Results for crystals of space group Cm that contain molybdenum: density, volume per atom and formation energy

The values in this table come from LDA calculations in VASP and cover the density, volume per atom and formation energy of 13 crystals of space group Cm that contain molybdenum. The mean atomic mass in the table follows from the formula and is not a calculated result.

| crystal | mean atomic mass (u) | density (g/cm³) | volume per atom (Å³) | formation energy (eV/atom) |
|---|---|---|---|---|
| WMoN2 | 77 | 13.0 | 9.795 | −0.751 |
| Ti3Mo3C5 | 45 | 7.0 | 10.655 | −0.621 |
| Ta4NbMoC6 | 82 | 12.7 | 10.739 | −0.524 |
| TiZnMoO6 | 34 | 5.0 | 11.240 | −2.508 |
| Ti2WMoO8 | 42 | 5.9 | 11.810 | −2.851 |
| Cu5Mo | 69 | 9.7 | 11.812 | 0.188 |
| Mn2MoSnO7 | 40 | 4.9 | 13.353 | −1.788 |
| Ru5Mo | 100 | 12.4 | 13.442 | −0.023 |
| MoSiGe | 66 | 7.8 | 13.872 | −0.393 |
| TaWMoAsP2 | 100 | 11.0 | 15.009 | −0.588 |
| TaWMoAs2P | 107 | 11.4 | 15.544 | −0.428 |
| Ta2W2Mo2As5P | 111 | 11.6 | 15.811 | −0.358 |
| Mo2SeS3 | 61 | 5.8 | 17.568 | −1.000 |

Cu5Mo has the highest formation energy in the table, at 0.188 eV/atom, and Ti2WMoO8 the lowest, at −2.851 eV/atom. Where the formation energy is higher, the mean atomic mass is mostly higher too. Cu5Mo departs from this tendency: its formation energy is higher than that of TaWMoAs2P (0.188 eV/atom against −0.428 eV/atom), yet its mean atomic mass is lower (69 u against 107 u). LDA typically underestimates volumes slightly, and the densities are correspondingly slightly high.